# Gap between filled and empty levels, outward shift of the neighbours and defect formation energy of point defects in crystals that contain zinc from calculation

Here we gather the calculated gap between filled and empty levels, outward shift of the neighbours and defect formation energy of 16 point defects in crystals that contain zinc. Every value was obtained with PBEsol using VASP.

\begin{tabular}{lrrrrr}
\hline
crystal & crystal structure & defect & gap between filled and empty levels (eV) & mean outward shift of neighbours (Å) & defect formation energy (eV) \\
\hline
Zn2SeS & R3m & Zn vacancy (next to 3 S and 1 Se), cell of 27 atoms & 0.000 & -0.06 & 3.58 \\
Zn2CdSeS2 & I-4m2 & Cd vacancy, cell of 29 atoms & 0.000 & -0.16 & 3.57 \\
ZnSiAs2 & I-42d & Si vacancy, −1\% biaxial strain in the (001) plane, cell of 31 atoms & 0.000 & -0.30 & 3.02 \\
Zn5Se2S3 & R3m & Zn vacancy (site 4 of 5), cell of 29 atoms & 0.000 & -0.07 & 3.77 \\
ZnHgO2 & R3m & Hg vacancy, cell of 27 atoms & 0.000 & -0.01 & 2.72 \\
ZnCu2SiSe4 & I-4 & Zn-on-Cu antisite (site 2 of 2), cell of 32 atoms & 0.000 & 0.06 & 0.58 \\
ZnWO4 & P2/c & W vacancy, cell of 23 atoms & 0.000 & 0.19 & 16.69 \\
Zn2CdO3 & Cm & Cd-on-Zn antisite (site 2 of 4), cell of 36 atoms & 0.109 & 0.19 & 1.04 \\
ZnSb2O6 & P4\_2/mnm & O vacancy (site 2 of 2), cell of 35 atoms & 0.169 & -0.01 & 3.45 \\
Zn2TeSe & P-4m2 & Te vacancy, cell of 31 atoms & 1.331 & -0.16 & 2.84 \\
Mg3ZnO4 & Pm-3m & O vacancy (next to 6 Mg), cell of 31 atoms & 1.417 & 0.02 & 6.87 \\
MgZn2O3 & P31m & Mg-on-Zn antisite (site 2 of 2), cell of 36 atoms & 1.507 & -0.01 & -2.43 \\
Zn4CdS5 & R3m & Cd-on-Zn antisite (site 1 of 4), cell of 30 atoms & 1.549 & 0.15 & 0.47 \\
MgZn4O5 & Cm & O vacancy (site 2 of 5), cell of 29 atoms & 1.967 & -0.16 & 4.24 \\
ZnBeSe2 & P3m1 & Be-on-Zn antisite, cell of 36 atoms & 2.282 & -0.16 & -0.37 \\
Zn2Al3GaO8 & Cm & O vacancy (site 7 of 8), cell of 27 atoms & 2.316 & -0.13 & 4.09 \\
\hline
\end{tabular}

If we separate out the 3 crystals that contain magnesium, their mean gap between filled and empty levels is 1.630 eV, while the others average 0.597 eV. No clear trend emerges when the defect formation energy is set against the gap between filled and empty levels for the crystals listed here. All defects are taken to be neutral, and the energies are given for atoms exchanged with the pure elements.